Crystals that contain copper: elastic constant C33, density and longitudinal speed of sound

Calculated values of elastic constant C33, density and longitudinal speed of sound are given below for 10 crystals that contain copper. All calculations used PET-MAD-S 1.6 and were run in UPET.

```json
[
  {"crystal": "Al2CuRh", "structure": "P3m1", "C33 (GPa)": 264.91, "density (g/cm³)": 6.553, "longitudinal speed of sound (km/s)": 5.548},
  {"crystal": "CuO", "structure": "wurtzite", "C33 (GPa)": 259.39, "density (g/cm³)": 5.904, "longitudinal speed of sound (km/s)": 5.468},
  {"crystal": "AlCuTe2", "structure": "R3m", "C33 (GPa)": 90.83, "density (g/cm³)": 5.214, "longitudinal speed of sound (km/s)": 3.917},
  {"crystal": "MgCu2GeTe4", "structure": "I-4", "C33 (GPa)": 63.53, "density (g/cm³)": 5.357, "longitudinal speed of sound (km/s)": 3.707},
  {"crystal": "Al3Cu4Ag3", "structure": "P3m1", "C33 (GPa)": 181.19, "density (g/cm³)": 7.555, "longitudinal speed of sound (km/s)": 4.661},
  {"crystal": "LuCuHgAs2", "structure": "P3m1", "C33 (GPa)": 98.11, "density (g/cm³)": 8.949, "longitudinal speed of sound (km/s)": 3.404},
  {"crystal": "NaCuSi", "structure": "P6_3/mmc", "C33 (GPa)": 39.44, "density (g/cm³)": 3.100, "longitudinal speed of sound (km/s)": 4.646},
  {"crystal": "NbCu5", "structure": "P6_322", "C33 (GPa)": 266.55, "density (g/cm³)": 8.933, "longitudinal speed of sound (km/s)": 5.001},
  {"crystal": "AlCuAg", "structure": "P3m1", "C33 (GPa)": 198.72, "density (g/cm³)": 7.405, "longitudinal speed of sound (km/s)": 4.470},
  {"crystal": "NaCuSnN2", "structure": "P-4m2", "C33 (GPa)": 91.79, "density (g/cm³)": 5.021, "longitudinal speed of sound (km/s)": 4.537}
]
```

A higher elastic constant C33 tends to go with a higher density, although not in every case. Al2CuRh and LuCuHgAs2 are an exception: the elastic constant C33 of Al2CuRh is higher (264.91 GPa against 98.11 GPa), but its density of 6.553 g/cm³ is lower than that of LuCuHgAs2 (8.949 g/cm³). LuCuHgAs2 shows the highest density in the table, at 8.949 g/cm³, whilst NaCuSi shows the lowest, at 3.100 g/cm³. Al2CuRh and NbCu5 are almost level on elastic constant C33, at 264.91 GPa and 266.55 GPa, yet the density is 6.553 g/cm³ for the one and 8.933 g/cm³ for the other. Calculations of this kind do not show whether all of these crystals can be made, and some exist only on paper.